## Results for films that contain aluminium: mean nearest-neighbour distance and surface energy

This memo covers 19 films that contain aluminium. For each one the table gives mean nearest-neighbour distance and surface energy, as calculated with PBEsol in the unnamed code.

| crystal | crystal structure | film | mean nearest-neighbour distance (Å) | surface energy (J/m²) |
|---|---|---|---|---|
| Al2Ga3InSb6(010) | Cm | 19.7 Å | 2.659 | 0.596 |
| Al3Ga2SbAs4(11-20) | R3m | 8.1 Å | 2.457 | 0.677 |
| AlCuO2(10-10) | P6_3/mmc | 7.4 Å | 1.844 | 1.081 |
| AlAg8(100) | I4/mmm | 8.5 Å | 2.780 | 1.196 |
| AlBiO3(11-20) | R3c | 8.0 Å | 1.925 | 1.298 |
| Al3Ru2(001) | I4/mmm | 7.1 Å | 2.509 | 1.491 |
| AlCu(100) | C2/m | 8.8 Å | 2.452 | 1.563 |
| MgAl2Cu(001) | Cmcm | 7.0 Å | 2.476 | 1.573 |
| ThAl2(11-20) | P6/mmm | 4.4 Å | 2.814 | 1.590 |
| Ti4Al5Ag(110) | P4/mmm | 8.0 Å | 2.746 | 1.714 |
| AlCu8(100) | I4/mmm | 7.6 Å | 2.469 | 1.855 |
| AlCoAg(100) | I4mm | 5.8 Å | 2.433 | 1.929 |
| AlPd(110) | P2_13 | 10.3 Å | 2.517 | 1.942 |
| TiAl(010) | C2/m | 4.4 Å | 2.640 | 1.998 |
| NbAl3(100) | I4/mmm | 5.8 Å | 2.693 | 2.202 |
| Al4NiIr2Ru(10-10) | R-3m | 4.8 Å | 2.473 | 2.560 |
| TiNbAl2Ru4(11-20) | R-3m | 10.7 Å | 2.563 | 2.692 |
| CrAl(100) | P4/nmm | 11.9 Å | 2.434 | 2.713 |
| Sc4AlN5(100) | C2/m | 13.5 Å | 2.080 | 3.611 |

Knowing the surface energy of a crystal here tells you little about its mean nearest-neighbour distance.